Calculated density and mean nearest-neighbour distance for crystals that contain calcium

Calculations with SCAN in VASP were carried out for 9 crystals that contain calcium. The table lists the resulting density and mean nearest-neighbour distance.

| crystal | structure | density (g/cm³) | mean nearest-neighbour distance (Å) |
|---|---|---|---|
| CaSeO4 | I4_1/a | 4.11 | 1.7864 |
| Ca2MgPN | P4/mmm | 2.67 | 2.4016 |
| Ca2MgAsN | P4/mmm | 3.35 | 2.4257 |
| Ca2MgSbN | P4/mmm | 3.86 | 2.4904 |
| Ca2Mg4Se3S3 | P2/c | 3.42 | 2.6651 |
| Ca2SeO | P4/mmm | 3.53 | 2.7401 |
| Ca2PI | P3m1 | 3.01 | 2.9237 |
| CsCaBr3 | cubic perovskite | 3.72 | 3.0819 |
| Ca2TeSe | P4/mmm | 4.04 | 3.0878 |

Of all entries, Ca2TeSe had the largest mean nearest-neighbour distance (3.0878 Å) and CaSeO4 the smallest (1.7864 Å). Across these crystals, the mean nearest-neighbour distance gave no useful indication of the density. Ca2MgPN and Ca2MgAsN had nearly the same mean nearest-neighbour distance (2.4016 Å and 2.4257 Å) but clearly different density: 2.67 g/cm³ against 3.35 g/cm³. The mean nearest-neighbour distance increased at every step down the group: Ca2MgPN 2.4016 Å, Ca2MgAsN 2.4257 Å, Ca2MgSbN 2.4904 Å.